# Crystals that contain molybdenum: calculated volume per atom and formation energy

The volume per atom and formation energy given here for 14 crystals that contain molybdenum are results of PBE calculations run in GPAW.

| crystal | structure | volume per atom (Å³) | formation energy (eV/atom) |
|---|---|---|---|
| AlNiWMo | F-43m | 14.42 | -0.0161 |
| TiMoN | R3m | 12.30 | -0.7597 |
| SrMoSnO6 | P312 | 14.91 | -2.1004 |
| TaWMoP3 | R3 | 15.05 | -0.6730 |
| W2MoSi3Ge3 | Cm | 14.54 | -0.1744 |
| MoTe2O9 | P-3m1 | 13.68 | -1.0791 |
| TiMo2 | CdI2 type | 15.85 | -0.1172 |
| Fe3Mo | Fm-3m | 12.52 | 0.0495 |
| TaAl6Cu2Mo2 | Cm | 15.06 | -0.1554 |
| TiTaMo2 | P2/m | 16.46 | -0.0712 |
| Ba2TiMoO6 | Fm-3m | 13.27 | -2.7096 |
| Ru2Mo | C2/c | 14.39 | -0.0037 |
| Mo2SiGe3 | Amm2 | 14.91 | -0.2188 |
| TiNbMo | I4mm | 16.79 | -0.0602 |

TiNbMo has the largest volume per atom in the set, 16.79 Å³, while TiMoN has the smallest volume per atom, 12.30 Å³. No clear trend links the volume per atom to the formation energy here.

With a volume per atom of 14.91 Å³, SrMoSnO6 is close to TaAl6Cu2Mo2 at 15.06 Å³. The formation energy of SrMoSnO6, -2.1004 eV/atom, differs clearly from the -0.1554 eV/atom of TaAl6Cu2Mo2. The 3 crystals that contain tantalum have a mean volume per atom of 15.52 Å³. The others have a mean volume per atom of 14.33 Å³.